**Crystals that contain chlorine: effective hole mass and band gap**

The table below lists the effective hole mass and band gap of 11 crystals that contain chlorine, all calculated with r2SCAN+D3(BJ) in GPAW 26.7.0. The crystal structures had been relaxed beforehand with a different method, PBE+D3(BJ).

```
crystal,structure,hole mass (mₑ),band gap (eV)
Mg2ZnCl6,C2/m,1.469,5.36
K2CaH2Cl2,P4/mmm,1.747,4.00
Na2CaH2Cl2,P4/mmm,1.180,3.17
BiClO,P4/nmm,1.075,3.02
SbAsI3Cl3,P3,1.477,2.67
LiS2ClO2,Imm2,1.487,2.27
GaSbI3Cl3,P3,1.107,2.01
ZnPbNCl,P3m1,1.158,1.69
SiAsCl,Ima2,1.530,1.27
CuAgCl2,P-4m2,2.777,0.89
LiSe2ClO2,Imm2,1.119,0.89
```

Across the table, the band gap does not follow the effective hole mass in any clear way. The crystals Mg2ZnCl6 and SbAsI3Cl3 have nearly the same effective hole mass (1.469 mₑ and 1.477 mₑ) but clearly different band gaps (5.36 eV and 2.67 eV). Of the crystals listed, CuAgCl2 has the largest effective hole mass (2.777 mₑ) and BiClO the smallest (1.075 mₑ).